Crystals of space group R32: calculated minimum optical phonon frequency and density

The minimum optical phonon frequency and density given below for 7 crystals of space group R32 come from calculations with SevenNet-l3i5 in SevenNet. The column of mean atomic masses is derived from the formulas, not from the calculations.

| crystal | min. optical phonon at Γ (cm⁻¹) | mean atomic mass (u) | density (g/cm³) |
|---|---|---|---|
| YScO3 | 155 | 36.4 | 4.51 |
| SrTi2SnO6 | -170 | 39.8 | 5.40 |
| Ca2Au3Sb3O8 | -224 | 72.8 | 7.97 |
| SrAl2PbO6 | -140 | 44.5 | 6.68 |
| BaHfTi2O6 | -198 | 50.8 | 6.76 |
| LaAl2BiO6 | -89 | 49.8 | 7.45 |
| Sc2NbPbO6 | -223 | 48.6 | 6.05 |

As a rule, though not in every case, the crystals with a higher mean atomic mass are also those with a higher density. A counterexample is BaHfTi2O6, whose mean atomic mass (50.8 u) is higher than that of LaAl2BiO6 (49.8 u) but whose density (6.76 g/cm³) is lower than the value for LaAl2BiO6 (7.45 g/cm³). BaHfTi2O6 has heavier atoms than LaAl2BiO6, yet it is less dense. The reason is the volume per atom, 12.472 Å³ for BaHfTi2O6 against 11.092 Å³ for LaAl2BiO6, because density is the mean atomic mass divided by that volume.

Negative values among the phonon frequencies in the table represent imaginary frequencies. Their presence means that this form of the structure is not stable.